Below are maximum atomic spin moment and gap between filled and empty levels for 7 point defects in crystals that contain scandium. All numbers come from our own r2SCAN calculations in VASP 6.6.1. The structures come from an earlier relaxation with PBEsol, a different method from the one used here.

| crystal | crystal structure | defect | max. spin moment of an atom (μB) | gap between filled and empty levels (eV) |
|---|---|---|---|---|
| Sc2GaInO6 | R3 | Cd-doped, cell of 40 atoms | 0.12 | 0.0 |
| YScGa4N6 | Cm | 25% Zn | 0.24 | 0.0 |
| Y3Sc2InN6 | P2/m | Y vacancy (site 1 of 2), cell of 23 atoms | 0.37 | 0.0 |
| ScAlCdO4 | R3m | Cd vacancy, cell of 27 atoms | 0.43 | 0.1 |
| Sc2O3 | P-3m1 | 11.1% N | 0.53 | 0.5 |
| ScAlO3 | R32 | Ti-doped, cell of 40 atoms | 0.76 | 1.0 |
| Sc2AlInO6 | R3 | Ce-doped, cell of 40 atoms | 0.91 | 0.3 |

Among these crystals, Ce-doped Sc2AlInO6 shows the largest maximum atomic spin moment (0.91 μB), while Cd-doped Sc2GaInO6 shows the smallest (0.12 μB). We see a general tendency for a larger gap between filled and empty levels to go with a larger maximum atomic spin moment. Sc2O3 with 11.1% N and Ce-doped Sc2AlInO6 do not fit the tendency. With the larger gap between filled and empty levels (0.5 eV against 0.3 eV), Sc2O3 with 11.1% N still has the smaller maximum atomic spin moment (0.53 μB against 0.91 μB). Averaged over the 3 crystals that contain aluminium, the maximum atomic spin moment is 0.70 μB, against 0.32 μB for the rest.